Calculated formation energy, volume per atom and density of states near the Fermi level of crystals of three elements

Below are calculated values of the formation energy, volume per atom and density of states near the Fermi level for 12 crystals of three elements. The method is MS-PBEl, and the program is VASP 6.6.1.

| crystal | structure | formation energy (eV/atom) | volume per atom (Å³) | DOS within 0.2 eV of the Fermi level (states/eV per atom) |
|---|---|---|---|---|
| CoNiSe2 | R-3m | -0.0154 | 18.210 | 0.627 |
| FeNiSb | P-62m | 0.0556 | 15.051 | 0.623 |
| VW2N3 | R32 | -0.3756 | 9.697 | 0.514 |
| NbAlN2 | P3m1 | -0.7956 | 12.036 | 0.448 |
| TiTaAl4 | Amm2 | -0.3331 | 15.953 | 0.410 |
| Nb6CN2 | P-31m | -0.7817 | 13.587 | 0.354 |
| Nb2PtSi2 | Immm | -0.7371 | 15.209 | 0.338 |
| CoNiO2 | R-3m | -0.9518 | 9.622 | 0.213 |
| CdSnS2 | P4/mmm | -0.3468 | 22.636 | 0.164 |
| LaAuO3 | cubic perovskite | -1.3434 | 14.247 | 0.149 |
| CdPbS2 | P4/mmm | -0.3796 | 23.915 | 0.115 |
| Ta2VN3 | R32 | -1.0510 | 10.118 | 0.047 |

The formation energy of FeNiSb is 0.0556 eV/atom, the highest in the table. The formation energy of LaAuO3 is -1.3434 eV/atom, the lowest. The density of states near the Fermi level and the formation energy tend to rise together. Where the density of states near the Fermi level is higher, the formation energy is mostly higher too. NbAlN2 does not fit the pattern when set beside CdSnS2. Its density of states near the Fermi level is higher (0.448 states/eV per atom against 0.164 states/eV per atom). Its formation energy is lower (-0.7956 eV/atom against -0.3468 eV/atom). The tendency also fails for CoNiO2 and CdPbS2. Of the two, CoNiO2 has the higher density of states near the Fermi level, 0.213 states/eV per atom against 0.115 states/eV per atom. Even so, its formation energy of -0.9518 eV/atom is lower than the value of -0.3796 eV/atom for CdPbS2.